My calculations with PBE+D3(BJ) in VASP gave the energy above the bulk, mean nearest-neighbour distance and work function of the 8 single layers shown in the table.

```
crystal     energy above the bulk (J/m²)  mean nearest-neighbour distance (Å)  work function (eV)
La2TeI2                              0.3                                3.196               3.801
GaCuI4                               0.3                                2.802               4.958
TaAlTe4                              0.5                                2.768               4.881
HfTiTe2Se2                           0.5                                2.663               4.945
ScNbSe4                              0.5                                2.603               5.609
Ti2Sn2SeS7                           0.4                                2.471               6.079
Ti3SnS8                              0.4                                2.446               6.028
AgSiF6                               0.3                                1.763               8.559
```

At the top of the range for mean nearest-neighbour distance is La2TeI2 with 3.196 Å, and at the bottom is AgSiF6 with 1.763 Å. The work function and the mean nearest-neighbour distance mostly move in opposite directions: when the work function is larger, the mean nearest-neighbour distance is usually smaller. I noticed at least one case that does not fit. With 4.958 eV, the work function of GaCuI4 is larger than the 4.881 eV of TaAlTe4, but the mean nearest-neighbour distance of GaCuI4 is larger, at 2.802 Å against 2.768 Å.